### Fermi velocity, volume per atom and density of states near the Fermi level for a set of crystals of space group P4/mmm that contain tungsten

This file holds Fermi velocity, volume per atom and density of states near the Fermi level for 12 crystals of space group P4/mmm that contain tungsten. The values come from PBEsol calculations run in Quantum ESPRESSO.

| crystal | mean Fermi velocity (×10⁵ m/s) | volume per atom (Å³) | DOS within 0.2 eV of the Fermi level (states/eV per atom) |
|---|---|---|---|
| HfFe2W | 3.18 | 14.027 | 0.8 |
| CoCuW2 | 3.85 | 13.186 | 0.9 |
| TiRh2W | 3.92 | 14.435 | 0.9 |
| Ti2PtW | 3.98 | 15.164 | 0.6 |
| TiAlW2 | 4.10 | 15.432 | 0.7 |
| TiRu2W | 4.51 | 14.326 | 0.7 |
| Nb3W | 5.62 | 16.898 | 1.1 |
| HfWN2 | 6.21 | 10.642 | 0.5 |
| TaWCN | 6.51 | 10.436 | 0.5 |
| TiWC2 | 7.13 | 10.002 | 0.4 |
| NbWC2 | 8.17 | 10.583 | 0.4 |
| TaWC2 | 8.54 | 10.581 | 0.4 |

The largest volume per atom belongs to Nb3W (16.898 Å³). The smallest volume per atom belongs to TiWC2 (10.002 Å³). Sorting by volume per atom roughly sorts by density of states near the Fermi level too. Crystals with a larger volume per atom mostly have a higher density of states near the Fermi level. Ti2PtW is an exception. Its volume per atom is larger than that of CoCuW2 (15.164 Å³ against 13.186 Å³). Yet its density of states near the Fermi level is lower: 0.6 states/eV per atom against 0.9 states/eV per atom. TiAlW2 and TiRh2W also break the trend. Volume per atom: 15.432 Å³ for TiAlW2, 14.435 Å³ for TiRh2W. Density of states near the Fermi level: 0.7 states/eV per atom for TiAlW2, 0.9 states/eV per atom for TiRh2W. So TiAlW2 has the larger volume per atom but the lower density of states near the Fermi level.